The lattice parameter a and lattice parameter b of crystals of space group I2_12_12_1

The table below lists the lattice parameter a and lattice parameter b of 11 crystals of space group I2_12_12_1, all calculated with PET-MAD-S 1.6 in UPET.

| crystal | a (Å) | b (Å) |
|---|---|---|
| MgGeSbAs | 6.12 | 6.266 |
| AlGaAsP | 5.57 | 5.577 |
| ZnGeAsP | 5.53 | 5.588 |
| InAgPBr | 6.24 | 6.363 |
| CdGeAsP | 5.83 | 5.914 |
| SiGe2Sn | 5.86 | 5.858 |
| InAgTeS | 6.01 | 6.324 |
| ScAlGa2P4 | 5.56 | 5.599 |
| AlAuSeS | 5.56 | 5.868 |
| AlAgSeS | 5.77 | 5.956 |
| ZnSnSbAs | 6.06 | 6.074 |

Next, compare lattice parameter b and lattice parameter a. In this table, a larger lattice parameter b usually goes along with a larger lattice parameter a. Exceptions do occur, such as AlAgSeS compared with SiGe2Sn. With 5.956 Å against 5.858 Å, AlAgSeS has the larger lattice parameter b, but its lattice parameter a (5.77 Å) is smaller than that of SiGe2Sn (5.86 Å). A quick scan shows that the lattice parameter a ranges from 5.53 Å for ZnGeAsP up to 6.24 Å for InAgPBr.